The table below lists the density of states near the Fermi level and mean nearest-neighbour distance of 7 crystals that contain niobium, calculated with r2SCAN in VASP.

| crystal | structure | DOS within 0.2 eV of the Fermi level (states/eV per atom) | mean nearest-neighbour distance (Å) |
|---|---|---|---|
| NbMo | P2/m | 0.605 | 2.7141 |
| NbNiCu2 | F-43m | 0.876 | 2.5555 |
| HfNb2VN4 | P2/m | 0.570 | 2.1679 |
| Nb3VN4 | R-3m | 0.594 | 2.1594 |
| Ba2NbFeO6 | P4/mmm | 0.148 | 2.1490 |
| Nb3Cu | Cu3Au type | 1.228 | 2.8574 |
| TaNbN2 | P4/mmm | 0.457 | 2.2026 |

A higher density of states near the Fermi level generally goes together with a larger mean nearest-neighbour distance in this table. Comparing Nb3VN4 with TaNbN2 gives a counterexample. The density of states near the Fermi level is higher for Nb3VN4 (0.594 states/eV per atom against 0.457 states/eV per atom), while the mean nearest-neighbour distance is smaller (2.1594 Å against 2.2026 Å).

Nb3Cu shows the highest density of states near the Fermi level, 1.228 states/eV per atom, whereas Ba2NbFeO6 shows the lowest, 0.148 states/eV per atom. For NbMo and Nb3VN4 the density of states near the Fermi level is 0.605 states/eV per atom and 0.594 states/eV per atom, nearly equal, whereas the mean nearest-neighbour distance is clearly different, 2.7141 Å and 2.1594 Å.